Maximum gap near the Fermi level and substitution energy for a set of magnesium-doped crystals

The table lists the maximum gap near the Fermi level and substitution energy of 13 magnesium-doped crystals. All values were calculated with r2SCAN in VASP 6.6.1.

```
crystal	crystal structure	defect	max. gap near the Fermi level (eV)	substitution energy (eV)
GaAl3N4	Pm	Mg-doped, cell of 32 atoms	4.0	3.531
YSc3AlN5	Cm	Mg-doped, cell of 30 atoms	0.9	3.481
Si3Ge	P3m1	Mg-doped, cell of 36 atoms	0.4	2.163
Na2Ge3P3	C2/m	Mg-doped, cell of 32 atoms	1.0	1.473
GaAlAs2	P3m1	Mg-doped, cell of 36 atoms	1.2	0.832
AlGa3In2As6	P3m1	Mg-doped, cell of 48 atoms	0.3	0.534
Ga2In6As7P	Pm	Mg-doped, cell of 32 atoms	0.4	0.180
Al2In3As5	R3m	Mg-doped, cell of 40 atoms	0.8	0.018
BeCdSn2As4	I-42m	Mg-doped, cell of 40 atoms	0.2	-0.405
InAgSe2	I-42d	Mg-doped, cell of 32 atoms	0.4	-1.385
BiSb3Te3S3	–	Mg-doped, sheet, cell of 20 atoms	0.9	-1.636
CdS	wurtzite	Mg-doped, cell of 36 atoms	1.7	-1.712
Zn2Cd3HgS6	Cm	Mg-doped, cell of 36 atoms	1.5	-1.772
```

Knowing the maximum gap near the Fermi level of a crystal in this table says little about its substitution energy. The largest maximum gap near the Fermi level here is 4.0 eV, for Mg-doped GaAl3N4. The smallest is 0.2 eV, for Mg-doped BeCdSn2As4.